Calculated values of work function, mean nearest-neighbour distance, density of states near the Fermi level and maximum atomic spin moment for 7 films that contain nickel follow. Method: BLYP. Program: SIESTA 5.4.2.

<table>
<tr><th>crystal</th><th>film</th><th>work function (eV)</th><th>mean nearest-neighbour distance (Å)</th><th>DOS within 0.2 eV of the Fermi level (states/eV per atom)</th><th>max. spin moment of an atom (μB)</th></tr>
<tr><td>Ni2Au3(111)</td><td>12 Å, Ni at the surface</td><td>4.3</td><td>2.7549</td><td>1.7</td><td>0.55</td></tr>
<tr><td>MnZnNi2(110)</td><td>8 Å, Mn at the surface</td><td>3.9</td><td>2.5148</td><td>0.6</td><td>3.94</td></tr>
<tr><td>FeNiCu3(001)</td><td>11 Å, Fe at the surface</td><td>3.4</td><td>2.4802</td><td>0.7</td><td>3.04</td></tr>
<tr><td>CoNi2(0001)</td><td>12 Å, Ni at the surface</td><td>4.5</td><td>2.4521</td><td>1.3</td><td>1.70</td></tr>
<tr><td>CoNiPt(0001)</td><td>12 Å, Pt at the surface</td><td>5.1</td><td>2.4521</td><td>1.2</td><td>1.77</td></tr>
<tr><td>CoNiCu(0001)</td><td>12 Å, Cu at the surface</td><td>4.7</td><td>2.4521</td><td>1.1</td><td>1.62</td></tr>
<tr><td>FeCoNi(0001)</td><td>12 Å, Fe at the surface</td><td>4.6</td><td>2.4521</td><td>1.4</td><td>2.53</td></tr>
</table>

A higher density of states near the Fermi level mostly goes with a smaller maximum atomic spin moment in this table. FeCoNi(0001) runs against this: its density of states near the Fermi level is higher than that of CoNiCu(0001) (1.4 states/eV per atom against 1.1 states/eV per atom), yet its maximum atomic spin moment is larger (2.53 μB against 1.62 μB). For MnZnNi2(110) the maximum atomic spin moment is 3.94 μB, the largest maximum atomic spin moment listed. For Ni2Au3(111) it is 0.55 μB, the smallest maximum atomic spin moment listed.